Comparison of crystals of space group P2/m that contain sulfur by formation energy and band gap

The 6 crystals of space group P2/m that contain sulfur in the table were treated with r2SCAN+D3(BJ) in VASP, and their formation energy and band gap are given as calculated. The mean atomic mass is independent of the calculations, being determined by the formula.

| crystal | formation energy (eV/atom) | mean atomic mass (u) | band gap (eV) |
|---|---|---|---|
| SiSeS | -0.542 | 46 | 0.9 |
| Ga4Se3S3 | -0.610 | 61 | 0.0 |
| GeSeS | -0.251 | 61 | 0.2 |
| TaReMo2S8 | -0.771 | 68 | 0.0 |
| SnSeS | -0.504 | 77 | 1.1 |
| TaPtS4 | -0.755 | 84 | 0.0 |

- Replacing one element by its heavier group neighbours does not shift the band gap steadily either way: SiSeS 0.9 eV, GeSeS 0.2 eV, SnSeS 1.1 eV.
- Ordered by formation energy, the crystals fall roughly into the same order of band gap.
- Compared with SiSeS, GeSeS has a higher formation energy (-0.251 eV/atom against -0.542 eV/atom) but a smaller band gap (0.2 eV against 0.9 eV), contrary to the trend.